For 11 crystals of space group P3m1, the mean nearest-neighbour distance and formation energy were calculated with LDA, using Quantum ESPRESSO, and the results are collected in the following table. It should be kept in mind that the mean atomic mass depends only on the formula and is not a computed result.

<table>
<tr><th>crystal</th><th>mean atomic mass (u)</th><th>mean nearest-neighbour distance (Å)</th><th>formation energy (eV/atom)</th></tr>
<tr><td>AlGaPN</td><td>35</td><td>2.04</td><td>-0.702</td></tr>
<tr><td>Zn2CuO3</td><td>40</td><td>1.92</td><td>-1.301</td></tr>
<tr><td>HfTiVO6</td><td>41</td><td>2.02</td><td>-3.150</td></tr>
<tr><td>Al2GaSbN2</td><td>46</td><td>2.04</td><td>-0.627</td></tr>
<tr><td>Ga3AsPN</td><td>55</td><td>2.16</td><td>-0.229</td></tr>
<tr><td>WSiC2</td><td>59</td><td>1.92</td><td>0.304</td></tr>
<tr><td>Ga4TeSeS2</td><td>69</td><td>2.41</td><td>-0.525</td></tr>
<tr><td>ZnCdHgS3</td><td>79</td><td>2.40</td><td>-0.571</td></tr>
<tr><td>WMoTeS3</td><td>84</td><td>2.44</td><td>-0.796</td></tr>
<tr><td>Ni2AuPtSi2</td><td>94</td><td>2.30</td><td>-0.366</td></tr>
<tr><td>Hg6SeS5</td><td>120</td><td>2.53</td><td>-0.223</td></tr>
</table>

If the crystals are compared pairwise, the one with the higher mean atomic mass mostly also has the larger mean nearest-neighbour distance. If WSiC2 is compared with AlGaPN, the tendency is seen to be reversed. The mean atomic mass of WSiC2 (59 u) is higher than that of AlGaPN (35 u), whereas its mean nearest-neighbour distance (1.92 Å) is smaller than that of AlGaPN (2.04 Å).